Using CP2K, we computed the effective electron mass and band gap of 13 crystals that contain tantalum at the PBE level. The results are listed in the table. Structural relaxation had been carried out separately with PBEsol before the properties were computed.

```
crystal,electron mass (mₑ),band gap (eV)
TaNb2AsO10 (P4mm),0.37,0.9
TaNb5N10 (Cm),0.39,0.8
LaTaPb2O6 (Pmm2),0.39,1.8
Ba2TaInO6 (P4/mmm),0.46,0.7
LiTa2AgO6 (R-3),0.56,2.1
Na2TaNbO6 (R3),0.63,2.6
TaNO (C2/m),1.13,2.4
LiTaO3 (C2/m),1.28,4.3
SrHfTaNbO8 (Cm),1.40,3.2
Li2TaNbO6 (C2),1.71,3.8
LuScTa2O8 (P2),1.72,4.1
TaNbAl2O8 (P2),1.88,3.4
BaTa2O6 (Pbam),2.10,2.9
```

The largest effective electron mass in the table belongs to BaTa2O6 (2.10 mₑ) and the smallest effective electron mass to TaNb2AsO10 (0.37 mₑ). For the majority of entries, a crystal whose effective electron mass is larger than that of another also has a larger band gap. This trend is not without exceptions. BaTa2O6 has a larger effective electron mass than LiTaO3 (2.10 mₑ against 1.28 mₑ), yet its band gap is smaller (2.9 eV against 4.3 eV).